Volume per atom and density calculated for crystals of two elements

This memo collects calculated volume per atom and density for 16 crystals of two elements. The calculations were run with PBE in the unnamed code. The mean atomic mass is taken from the formula of each crystal and was not calculated.

\begin{tabular}{lrrrr}
\hline
crystal & structure & volume per atom (Å³) & density (g/cm³) & mean atomic mass (u) \\
\hline
NbC4 & Pm-3m & 14.5 & 3.2 & 28.2 \\
CrBr & rock salt & 24.0 & 4.6 & 66.0 \\
MgS & NiAs type & 18.0 & 2.6 & 28.2 \\
PbO & Pnma & 20.9 & 8.8 & 111.6 \\
ZnC & CsCl type & 10.5 & 6.1 & 38.7 \\
CrI & CsCl type & 27.0 & 5.5 & 89.4 \\
TiC2 & Cmcm & 8.2 & 4.9 & 24.0 \\
WS2 & I-4m2 & 16.8 & 8.2 & 82.7 \\
Rh3Ir2 & P-3m1 & 14.3 & 16.1 & 138.6 \\
P2C & P4\_2/mmc & 17.9 & 2.3 & 24.7 \\
Mo3Ge2 & P4/nmm & 18.1 & 7.9 & 86.6 \\
RbAl3 & Fm-3m & 23.9 & 2.9 & 41.6 \\
In3Se & Cu3Au type & 27.5 & 6.4 & 105.9 \\
B6N & P6mm & 9.0 & 2.1 & 11.3 \\
Si2C & antifluorite & 12.9 & 2.9 & 22.7 \\
AgI & CsCl type & 28.6 & 6.8 & 117.4 \\
\hline
\end{tabular}

In most cases, a larger volume per atom goes together with a higher mean atomic mass. Compare CrBr and Rh3Ir2: the volume per atom is larger for CrBr (24.0 Å³ as opposed to 14.3 Å³), yet the mean atomic mass of CrBr is lower, at 66.0 u against 138.6 u. Of the crystals in the table, AgI has the largest volume per atom, at 28.6 Å³, and TiC2 has the smallest, at 8.2 Å³. Of the crystals in the table, 5 contain carbon. Their mean volume per atom is 12.8 Å³, while the remaining crystals average 20.7 Å³. Although P2C and Mo3Ge2 share almost the same volume per atom (17.9 Å³ against 18.1 Å³), the mean atomic mass of P2C is 24.7 u and that of Mo3Ge2 is 86.6 u.